### Density of states near the Fermi level and defect formation energy in a set of nitrogen interstitials

Listed here are 9 nitrogen interstitials with their density of states near the Fermi level and defect formation energy, calculated at the r2SCAN level using the unnamed plane-wave code.

| crystal | crystal structure | defect | DOS within 0.4 eV of the Fermi level (states/eV per atom) | defect formation energy (eV) |
|---|---|---|---|---|
| NbN | WC type | N interstitial, cell of 55 atoms | 0.12 | 6.841 |
| Ta4N5 | I4/m | N interstitial, cell of 37 atoms | 0.15 | 4.614 |
| Y2Sc3N5 | R-3m | N interstitial, cell of 41 atoms | 0.08 | 3.004 |
| Nb4C3 | R-3m | N interstitial, cell of 29 atoms | 0.32 | -2.579 |
| NiB | Cmcm | N interstitial, cell of 25 atoms | 0.33 | 4.387 |
| Fe7Pt | Im-3m | N interstitial, cell of 33 atoms | 0.51 | 0.522 |
| Ti5Ge3 | P6_3/mcm | N interstitial, cell of 33 atoms | 0.65 | -3.988 |
| CuAu5Sn6 | R-3 | N interstitial, cell of 25 atoms | 0.35 | 1.721 |
| Zr3CN | R3c | N interstitial, cell of 31 atoms | 0.48 | -3.813 |

- A higher density of states near the Fermi level usually goes with a lower defect formation energy in this table.
- Compared with the N interstitial in Y2Sc3N5, the N interstitial in Ta4N5 has a higher density of states near the Fermi level, 0.15 states/eV per atom against 0.08 states/eV per atom. Its defect formation energy, however, is higher: 4.614 eV for the N interstitial in Ta4N5 and 3.004 eV for the N interstitial in Y2Sc3N5.
- Taking the 4 crystals that contain nitrogen as a group, I obtain a mean density of states near the Fermi level of 0.21 states/eV per atom, against 0.43 states/eV per atom for all other entries.
- The density of states near the Fermi level is highest for the N interstitial in Ti5Ge3 and lowest for the N interstitial in Y2Sc3N5, with values of 0.65 states/eV per atom and 0.08 states/eV per atom.

All defects considered here are neutral. Their energies are given for atoms exchanged with the pure elements.